Crystals that contain copper: density and minimum direct gap

Here we have calculated the density and minimum direct gap for 7 crystals that contain copper, using r2SCAN+D3(BJ) as the method and the unnamed code as the program, and collected the results in a table. One column needs no calculation at all: the mean atomic mass comes straight from the formula of each crystal.

```json
[
  {"crystal": "Cu2Bi2SeSO2", "structure": "P4mm", "mean atomic mass (u)": 86.01, "density (g/cm³)": 8.7, "minimum direct gap (eV)": 0.87},
  {"crystal": "Cu6Hg3As4S12", "structure": "R3", "mean atomic mass (u)": 66.70, "density (g/cm³)": 5.5, "minimum direct gap (eV)": 0.61},
  {"crystal": "AlInCu2Se4", "structure": "P-3m1", "mean atomic mass (u)": 73.10, "density (g/cm³)": 5.1, "minimum direct gap (eV)": 1.14},
  {"crystal": "CuScO2", "structure": "P6_3/mmc", "mean atomic mass (u)": 35.12, "density (g/cm³)": 4.6, "minimum direct gap (eV)": 2.57},
  {"crystal": "LiCuS", "structure": "half-Heusler", "mean atomic mass (u)": 34.18, "density (g/cm³)": 4.1, "minimum direct gap (eV)": 1.47},
  {"crystal": "LiCuS", "structure": "P6_3/mmc", "mean atomic mass (u)": 34.18, "density (g/cm³)": 4.0, "minimum direct gap (eV)": 1.38},
  {"crystal": "AlCuS2", "structure": "I-42d", "mean atomic mass (u)": 38.66, "density (g/cm³)": 3.6, "minimum direct gap (eV)": 2.27}
]
```

The minimum direct gap and the density generally move in opposite directions here: where the minimum direct gap is larger, the density is usually lower. An exception can be found in CuScO2 and LiCuS (P6_3/mmc). With 2.57 eV, CuScO2 has a larger minimum direct gap than LiCuS (P6_3/mmc) with 1.38 eV, yet its density (4.6 g/cm³) is higher than the density of LiCuS (P6_3/mmc) (4.0 g/cm³). Reading down the column, we find that the minimum direct gap is largest for CuScO2, at 2.57 eV, and smallest for Cu6Hg3As4S12, at 0.61 eV.